Below are the substitution energy and maximum atomic spin moment for 6 chromium-doped crystals. I obtained every value from r2SCAN calculations run in the unnamed plane-wave code.

```
crystal	crystal structure	defect	substitution energy (eV)	max. spin moment of an atom (μB)
ZnS	zinc blende	Cr-doped, cell of 32 atoms	1.2	3.5
Cu	fcc	Cr-doped, cell of 27 atoms	0.7	3.5
AuSn	NiAs type	Cr-doped, cell of 32 atoms	0.6	3.8
SiO2	P4_2/mnm	Cr-doped, cell of 48 atoms	2.7	1.8
Rh2WO6	P4_2/mnm	Cr-doped, cell of 36 atoms	1.6	2.0
Cu2ZnSnS4	I-42m	Cr-doped, cell of 40 atoms	0.7	3.4
```

- Of the crystals in the table, Cr-doped AuSn has the largest maximum atomic spin moment (3.8 μB) and Cr-doped SiO2 the smallest maximum atomic spin moment (1.8 μB).
- As far as I can see, the substitution energy tends to run against the maximum atomic spin moment: where the maximum atomic spin moment is larger, the substitution energy is usually lower.
- I note an exception in Cr-doped ZnS compared with Cr-doped Cu2ZnSnS4: its maximum atomic spin moment is larger (3.5 μB versus 3.4 μB), while its substitution energy is higher (1.2 eV versus 0.7 eV).

The defect energies are for atoms exchanged with the pure elements, and all defects are neutral.